Calculated mean nearest-neighbour distance and surface energy of films with (001) faces that contain phosphorus

Listed here are mean nearest-neighbour distance and surface energy for 10 films with (001) faces that contain phosphorus. They were obtained from calculations with UPET at the PET-MAD-S 1.6 level.

```
crystal	crystal structure	film	mean nearest-neighbour distance (Å)	surface energy (J/m²)
RuP4(001)	P-1	18.8 Å	2.217	1.48
ZnP2(001)	P4_32_12	9.2 Å	2.228	0.64
MnP(001)	Pnma	11.6 Å	2.237	2.57
SiP2(001)	Pa-3	11.4 Å	2.215	0.58
NaPF6(001)	Fm-3m	7.8 Å	1.688	0.15
TaFeP(001)	Pnma	13.7 Å	2.340	3.08
AlPO4(001)	P2_1	4.5 Å	1.564	0.55
ScP(001)	rock salt	5.3 Å	2.619	0.86
ZrVP(001)	Pnma	7.8 Å	2.502	2.44
BiPO4(001)	Cmcm	10.8 Å	1.667	0.41
```

- In this table the mean nearest-neighbour distance is largest for ScP(001) and smallest for AlPO4(001), with values of 2.619 Å and 1.564 Å.
- A larger mean nearest-neighbour distance mostly goes with a higher surface energy in this set.
- The tendency does not hold for ScP(001) compared with MnP(001). With a larger mean nearest-neighbour distance (2.619 Å, against 2.237 Å for MnP(001)), ScP(001) has a lower surface energy, 0.86 J/m² against 2.57 J/m².